For 10 crystals that contain magnesium, the table gives the band gaps as calculated with vdW-DF using SIESTA. Structural relaxation preceded these calculations and used PBE. Mean atomic masses come from the chemical formulas, not from the calculations.

| crystal | structure | band gap (eV) | mean atomic mass (u) |
|---|---|---|---|
| MgCdW2O6 | R3 | 0.0 | 60.0 |
| MgHfCu2O4 | P-3m1 | 0.0 | 49.2 |
| MgZn5O6 | P3m1 | 1.4 | 37.3 |
| MgCdTe2 | Pmn2_1 | 1.5 | 98.0 |
| MgCdSn2O6 | R3 | 1.7 | 47.0 |
| MgZnTe2 | Pmn2_1 | 1.8 | 86.2 |
| Mg3CdO4 | R-3m | 2.3 | 31.2 |
| MgCdGe2O6 | R3 | 2.3 | 37.8 |
| Mg3Al2N4 | C2/c | 2.9 | 20.3 |
| Mg3ZnO4 | R-3m | 3.5 | 25.3 |

In most cases, a crystal with a larger band gap has a lower mean atomic mass. MgZnTe2 has a larger band gap than MgZn5O6 (1.8 eV against 1.4 eV). Its mean atomic mass, at 86.2 u, is nevertheless higher than the 37.3 u of MgZn5O6.